Exercise: defect formation energy and density of states near the Fermi level across niobium vacancies

In this exercise we work with 10 niobium vacancies, whose defect formation energy and density of states near the Fermi level were computed at the r2SCAN level in VASP.

| crystal | crystal structure | defect | defect formation energy (eV) | DOS within 0.4 eV of the Fermi level (states/eV per atom) |
|---|---|---|---|---|
| NbPbO3 | cubic perovskite | Nb vacancy, cell of 39 atoms | 1.520 | 0.3 |
| TaNb2C3 | P2/m | Nb vacancy (site 3 of 3), cell of 23 atoms | 4.514 | 0.3 |
| NbSi2 | P6_422 | Nb vacancy, cell of 26 atoms | 2.638 | 0.3 |
| TaNb7As2P6 | Cm | Nb vacancy (site 2 of 7), cell of 31 atoms | 4.430 | 0.4 |
| Ta2Nb4C3 | Cm | Nb vacancy (site 3 of 4), cell of 26 atoms | 5.037 | 0.4 |
| Nb6BiSb | Pm-3 | Nb vacancy, cell of 31 atoms | 2.363 | 0.6 |
| TaNbW2 | Pmmm | Nb vacancy, cell of 31 atoms | 3.789 | 0.7 |
| NbMo | Cmm2 | Nb vacancy (site 1 of 3), cell of 23 atoms | 3.429 | 0.8 |
| Ta6Nb | R-3 | Nb vacancy, cell of 34 atoms | 3.095 | 1.2 |
| Ta7Nb9 | Pm-3m | Nb vacancy (next to 1 Nb and 7 Ta), cell of 31 atoms | 3.112 | 1.2 |

For this set, knowing defect formation energy tells us little about density of states near the Fermi level. If only the 6 crystals that contain tantalum are taken, the mean defect formation energy is 3.996 eV. Without them it is 2.487 eV.